### Calculated band gaps of crystals of space group C222_1 that contain germanium

We calculated the band gaps of 7 crystals of space group C222_1 that contain germanium. The method was PBEsol, and the program was GPAW. The calculations do not give the mean atomic mass. We obtain it from the formula.

| crystal | mean atomic mass (u) | band gap (eV) |
|---|---|---|
| Ba2Si3Ge | 71.92 | 0.000 |
| Si2Ge3Sn | 65.46 | 0.361 |
| Si4GeSn | 50.61 | 0.321 |
| GeSnF4 | 44.56 | 3.418 |
| Ti2Si3Ge | 42.10 | 0.000 |
| GeO2 | 34.88 | 3.247 |
| Si3GeC2 | 30.15 | 0.231 |

For these crystals, the mean atomic mass and the band gap do not seem to be related.

The band gaps here come from PBEsol. They are usually smaller than measured ones.